Crystals that contain tantalum: density of states at the Fermi level and formation energy

The 7 crystals that contain tantalum in the table are listed with their density of states at the Fermi level and formation energy. These were obtained from calculations with PBEsol in CP2K. The column of mean atomic mass is derived from the formula and is not a result of the calculations.

| crystal | mean atomic mass (u) | DOS at the Fermi level (states/eV per atom) | formation energy (eV/atom) |
|---|---|---|---|
| TaWSi3Ge (P4mm) | 86.9 | 0.2 | −0.356 |
| TaNbP2 (P3m1) | 84.0 | 0.4 | −0.135 |
| TaNbN2 (P3m1) | 75.5 | 0.2 | −0.947 |
| HfTaNi2 (P4/mmm) | 119.2 | 0.9 | −0.326 |
| ZrTa (Cmmm) | 136.1 | 1.7 | 0.154 |
| TaAlB4 (Pmmm) | 41.9 | 0.2 | −0.365 |
| TaInB4 (Pmmm) | 56.5 | 0.3 | 0.124 |

A higher density of states at the Fermi level generally goes with a higher formation energy. Compare HfTaNi2 with TaInB4: the density of states at the Fermi level is 0.9 states/eV per atom and 0.3 states/eV per atom, so HfTaNi2 has the higher density of states at the Fermi level. The formation energy of HfTaNi2 (−0.326 eV/atom) is nevertheless lower than that of TaInB4 (0.124 eV/atom).